This table holds calculated minimum direct gap, mean nearest-neighbour distance and electron affinity for 14 films with (0001) faces that contain oxygen, obtained with r2SCAN in VASP 6.6.1.

```json
[
  {"crystal": "LuOF(0001)", "crystal structure": "R-3m", "film": "18.6 Å", "minimum direct gap (eV)": 5.39, "mean nearest-neighbour distance (Å)": 2.265, "electron affinity (eV)": 1.65},
  {"crystal": "LaOF(0001)", "crystal structure": "R-3m", "film": "6.7 Å", "minimum direct gap (eV)": 5.07, "mean nearest-neighbour distance (Å)": 2.425, "electron affinity (eV)": 1.08},
  {"crystal": "Y2O3(0001)", "crystal structure": "P-3m1", "film": "11.6 Å", "minimum direct gap (eV)": 4.85, "mean nearest-neighbour distance (Å)": 2.273, "electron affinity (eV)": 1.83},
  {"crystal": "MgSiO3(0001)", "crystal structure": "R-3", "film": "9.1 Å", "minimum direct gap (eV)": 4.71, "mean nearest-neighbour distance (Å)": 1.804, "electron affinity (eV)": 0.65},
  {"crystal": "La2O3(0001)", "crystal structure": "P-3m1", "film": "12.1 Å", "minimum direct gap (eV)": 4.53, "mean nearest-neighbour distance (Å)": 2.429, "electron affinity (eV)": 1.28},
  {"crystal": "Sc2O3(0001)", "crystal structure": "P-3m1", "film": "16.7 Å", "minimum direct gap (eV)": 4.50, "mean nearest-neighbour distance (Å)": 2.113, "electron affinity (eV)": 3.06},
  {"crystal": "GeO2(0001)", "crystal structure": "P3_221", "film": "11.4 Å", "minimum direct gap (eV)": 4.46, "mean nearest-neighbour distance (Å)": 1.738, "electron affinity (eV)": 4.47},
  {"crystal": "SiO2(0001)", "crystal structure": "P3_221", "film": "7.3 Å", "minimum direct gap (eV)": 4.37, "mean nearest-neighbour distance (Å)": 1.577, "electron affinity (eV)": 4.45},
  {"crystal": "ScInO3(0001)", "crystal structure": "R-3", "film": "19.1 Å", "minimum direct gap (eV)": 3.50, "mean nearest-neighbour distance (Å)": 2.073, "electron affinity (eV)": 2.88},
  {"crystal": "ZnSnO3(0001)", "crystal structure": "R-3", "film": "4.7 Å", "minimum direct gap (eV)": 3.08, "mean nearest-neighbour distance (Å)": 1.930, "electron affinity (eV)": 3.77},
  {"crystal": "Ga2O3(0001)", "crystal structure": "R-3c", "film": "4.5 Å", "minimum direct gap (eV)": 2.92, "mean nearest-neighbour distance (Å)": 1.825, "electron affinity (eV)": 3.44},
  {"crystal": "LuInO3(0001)", "crystal structure": "R-3", "film": "9.8 Å", "minimum direct gap (eV)": 2.59, "mean nearest-neighbour distance (Å)": 2.117, "electron affinity (eV)": 1.31},
  {"crystal": "SnO2(0001)", "crystal structure": "P3_221", "film": "8.3 Å", "minimum direct gap (eV)": 2.37, "mean nearest-neighbour distance (Å)": 1.952, "electron affinity (eV)": 5.38},
  {"crystal": "In2O3(0001)", "crystal structure": "R-3c", "film": "7.3 Å", "minimum direct gap (eV)": 2.09, "mean nearest-neighbour distance (Å)": 2.067, "electron affinity (eV)": 4.64}
]
```

- At the top of the range in minimum direct gap stood LuOF(0001) with 5.39 eV, and at the bottom In2O3(0001) with 2.09 eV.
- On the whole, the minimum direct gap fell as the electron affinity rose, though not in every case.
- This did not hold for GeO2(0001) and LuInO3(0001). GeO2(0001) had a larger electron affinity (4.47 eV, against 1.31 eV for LuInO3(0001)), and yet its minimum direct gap was larger: 4.46 eV against 2.59 eV.
- Across the table, the 3 crystals that contain indium had a mean minimum direct gap of 2.73 eV, and the others one of 4.20 eV.